Elastic constant C12 and Fermi velocity across crystals that contain palladium

Using VASP with AM05, we calculated the elastic constant C12 and Fermi velocity of 7 crystals that contain palladium. The table summarises these values.

| crystal | structure | C12 (GPa) | mean Fermi velocity (×10⁵ m/s) |
|---|---|---|---|
| In2Pd | P4/mmm | 52.7 | 9.77 |
| Au3Pd | Cu3Au type | 168.0 | 9.12 |
| CuPd | CsCl type | 170.9 | 3.79 |
| LiPd2Ge | Heusler | 137.0 | 7.18 |
| LiPd2Si | Heusler | 145.4 | 7.65 |
| AuPd | CsCl type | 178.9 | 4.70 |
| LiPd2Pb | Heusler | 108.1 | 8.03 |

Crystals with a higher Fermi velocity mostly have a lower elastic constant C12, although this is a tendency rather than a strict rule. Compare Au3Pd with LiPd2Ge. Although the Fermi velocity of Au3Pd (9.12 ×10⁵ m/s) is higher than that of LiPd2Ge (7.18 ×10⁵ m/s), the elastic constant C12 of Au3Pd (168.0 GPa) is higher than that of LiPd2Ge (137.0 GPa).